For 10 crystals of space group Pmm2, density and formation energy were calculated with SCAN in VASP and are tabulated below.

```
crystal	density (g/cm³)	formation energy (eV/atom)
ZrPbBi2O6	7.8	-1.787
TaNbP2	8.9	-1.000
HfPbBi2O6	8.8	-1.815
Pb11Bi	11.3	-0.005
Si2Ge3Sn2C	5.1	0.284
TaVN2	11.2	-1.283
TiPbBi2O6	7.6	-1.750
KScZr2O6	4.3	-3.384
Si2Ge3Pb2C	6.3	0.360
Si3Ge2SnC2	4.7	0.300
```

Here the formation energy does not follow the density in any evident way.